Computed minimum direct gaps of crystals that contain antimony

Here we list minimum direct gaps for 9 crystals that contain antimony. The calculations used B3LYP and were run in PySCF 2.15.1. Structure relaxation was done with PBEsol prior to the calculations listed here. The mean atomic mass is not a calculated result. It follows from the formula.

| crystal | minimum direct gap (eV) | mean atomic mass (u) |
|---|---|---|
| AlIn3Sb4 (I-42m) | 1.1 | 107.3 |
| AlGaIn2Sb4 (P-42m) | 1.2 | 101.7 |
| GaSb (wurtzite) | 0.9 | 95.7 |
| GaAlSb2 (P3m1) | 1.2 | 85.1 |
| TiCoSb (half-Heusler) | 3.0 | 76.2 |
| AlSb (zinc blende) | 2.9 | 74.4 |
| Al4Sb3P (P-43m) | 2.2 | 63.0 |
| LiSbS2 (P-3m1) | 2.2 | 48.2 |
| K3SbS4 (I-43m) | 3.7 | 45.9 |

K3SbS4 has the largest minimum direct gap in the table, 3.7 eV. GaSb has the smallest minimum direct gap, 0.9 eV. The table shows a trend. Where the minimum direct gap is larger, the mean atomic mass is mostly lower. Compare TiCoSb and LiSbS2. TiCoSb has the larger minimum direct gap, 3.0 eV against 2.2 eV. But its mean atomic mass is higher, 76.2 u against 48.2 u. For the 3 crystals that contain gallium, the minimum direct gap averages 1.1 eV. For the remaining crystals it averages 2.5 eV.